For 11 crystals that contain silver, the formation energy and elastic constant C11 were determined by calculation. The method was MACE-MPA-0 and the code was MACE.

| crystal | formation energy (eV/atom) | C11 (GPa) |
|---|---|---|
| AlGaAg2S4 (I-42m) | -0.61 | 70.9 |
| YAg3Si2 (P6/mmm) | -0.08 | 135.8 |
| Ti3CuAgP6TeO24 (R3) | -2.33 | 135.7 |
| InAgPt2 (P4/mmm) | -0.30 | 205.4 |
| Na2AgI3 (P-3m1) | -1.03 | 29.8 |
| CoAg2Sn (F-43m) | 0.21 | 100.9 |
| Ta2Ag (CdI2 type) | 0.37 | 195.1 |
| NaAgO (R3m) | -0.65 | 75.1 |
| V3Zn8Ag (P4/mmm) | 0.04 | 157.3 |
| Li3Ag2BrCl4 (R3m) | -1.35 | 29.1 |
| Co2NiAg (P4/mmm) | 0.34 | 217.2 |

Of the crystals considered, Ta2Ag has the highest formation energy, at 0.37 eV/atom, whereas Ti3CuAgP6TeO24 has the lowest, at -2.33 eV/atom. On the whole, the data show a positive tendency, with a higher elastic constant C11 mostly found alongside a higher formation energy. AlGaAg2S4 and Ti3CuAgP6TeO24 run counter to this tendency. The formation energy of AlGaAg2S4 (-0.61 eV/atom) exceeds that of Ti3CuAgP6TeO24 (-2.33 eV/atom), whereas the elastic constant C11 of AlGaAg2S4 (70.9 GPa) is lower than that of Ti3CuAgP6TeO24 (135.7 GPa).